Computed electron affinity, surface energy, minimum direct gap and mean nearest-neighbour distance for films with (010) faces

For 6 films with (010) faces, the table reports the electron affinity, surface energy, minimum direct gap and mean nearest-neighbour distance as calculated with vdW-DF-cx in SIESTA.

| crystal | crystal structure | film | electron affinity (eV) | surface energy (J/m²) | minimum direct gap (eV) | mean nearest-neighbour distance (Å) |
|---|---|---|---|---|---|---|
| ZrO2(010) | P2_1/c | 5.2 Å | 1.30 | 2.68 | 2.4 | 1.9874 |
| CaZnF4(010) | Cmmm | 3.5 Å | 2.77 | 0.82 | 3.8 | 2.1193 |
| ZnWO4(010) | P2/c | 5.8 Å | 3.95 | 0.64 | 3.5 | 1.8605 |
| CdSb(010) | Pbca | 12.2 Å | 4.08 | 0.49 | 0.7 | 2.8132 |
| SiGeO4(010) | Cmmm | 12.4 Å | 5.98 | 1.41 | 1.9 | 1.8111 |
| TiSiO4(010) | Cmmm | 9.4 Å | 6.74 | 1.61 | 0.6 | 1.8319 |

The table places CaZnF4(010) at the top in minimum direct gap with 3.8 eV and TiSiO4(010) at the bottom with 0.6 eV. A larger minimum direct gap generally goes along with a smaller electron affinity in this table, although the trend is not strict. Against the trend, the electron affinity of CaZnF4(010) is larger than that of ZrO2(010), 2.77 eV against 1.30 eV, although its minimum direct gap is larger, 3.8 eV against 2.4 eV.